For 9 crystals that contain vanadium, the table gives density, mean nearest-neighbour distance and formation energy. The values come from PBE+D3(BJ) calculations run in VASP 6.6.1. Only the mean atomic mass is not calculated. It is fixed by the formula.

| crystal | structure | mean atomic mass (u) | density (g/cm³) | mean nearest-neighbour distance (Å) | formation energy (eV/atom) |
|---|---|---|---|---|---|
| NbVAs2Br2 | Cm | 75.6 | 6.056 | 2.527 | −0.4202 |
| VW3S8 | P-6m2 | 71.6 | 6.929 | 2.390 | −0.9585 |
| VMo3Se3S5 | P3m1 | 61.3 | 5.663 | 2.417 | −0.8791 |
| VReS4 | P-6m2 | 60.9 | 6.253 | 2.362 | −0.7139 |
| VWMo2S8 | Cm | 56.9 | 5.555 | 2.376 | −0.9832 |
| TaV2AsS6 | Cm | 55.0 | 4.905 | 2.266 | −0.7976 |
| V2Sn2SeS7 | P3m1 | 53.6 | 4.468 | 2.479 | −0.6340 |
| VS2 | R-3m | 38.4 | 3.871 | 2.332 | −0.9728 |
| VSiBC | R3m | 25.5 | 4.675 | 1.850 | −0.0764 |

Of all entries, NbVAs2Br2 has the largest mean nearest-neighbour distance (2.527 Å) and VSiBC the smallest (1.850 Å). On the whole, mean nearest-neighbour distance follows mean atomic mass: where the mean atomic mass is higher, the mean nearest-neighbour distance tends to be larger. VReS4 and V2Sn2SeS7 go against this: VReS4 has the higher mean atomic mass of the two (60.9 u against 53.6 u), yet its mean nearest-neighbour distance is smaller, 2.362 Å against 2.479 Å.